This table gathers 15 crystals that contain silicon and gives the shear modulus, maximum zone-centre phonon frequency without LO shift and longitudinal speed of sound of each, as PET-OMat-S predicts them in UPET 0.3.1.

| crystal | structure | shear modulus (GPa) | max. phonon at Γ, no LO shift (cm⁻¹) | longitudinal speed of sound (km/s) |
|---|---|---|---|---|
| Si5GePb2 | Cmm2 | 30.2 | 424.95 | 4.3 |
| CoPt3Si8 | R-3m | 23.4 | 378.78 | 4.8 |
| NiSiGe | half-Heusler | 30.0 | 252.53 | 5.3 |
| Si5Ge7 | C2 | 47.9 | 433.11 | 5.3 |
| Ti3WSi2Ge2 | Pm | 57.2 | 393.36 | 5.6 |
| TaRu3Si2 | P4/mmm | 91.4 | 401.59 | 5.8 |
| Ti3PtSi4 | Pm | 53.5 | 438.56 | 5.8 |
| W3Si4Ge2 | Cm | 144.6 | 391.71 | 6.1 |
| Ni7RuSi8 | Cm | 69.7 | 434.15 | 6.5 |
| NiRuSi2 | P2_1 | 92.7 | 431.07 | 6.8 |
| Si3P4 | P31c | 35.0 | 513.41 | 6.8 |
| Hf2SiGeO8 | Cmm2 | 120.9 | 815.62 | 7.0 |
| Si3P4 | P-43m | 56.8 | 500.28 | 7.5 |
| TiSiC2 | Cm | 68.5 | 801.77 | 8.7 |
| Si5PbC6 | P31m | 153.1 | 865.32 | 8.8 |

- Crystals with a higher longitudinal speed of sound mostly have a higher maximum zone-centre phonon frequency without LO shift as well.
- The trend does not hold for W3Si4Ge2 and Si5Ge7. The longitudinal speed of sound of W3Si4Ge2 (6.1 km/s) exceeds that of Si5Ge7 (5.3 km/s), while the maximum zone-centre phonon frequency without LO shift of W3Si4Ge2 (391.71 cm⁻¹) is lower than the 433.11 cm⁻¹ of Si5Ge7.
- On average, the longitudinal speed of sound comes to 5.6 km/s for the 6 crystals that contain germanium and to 6.8 km/s for the rest.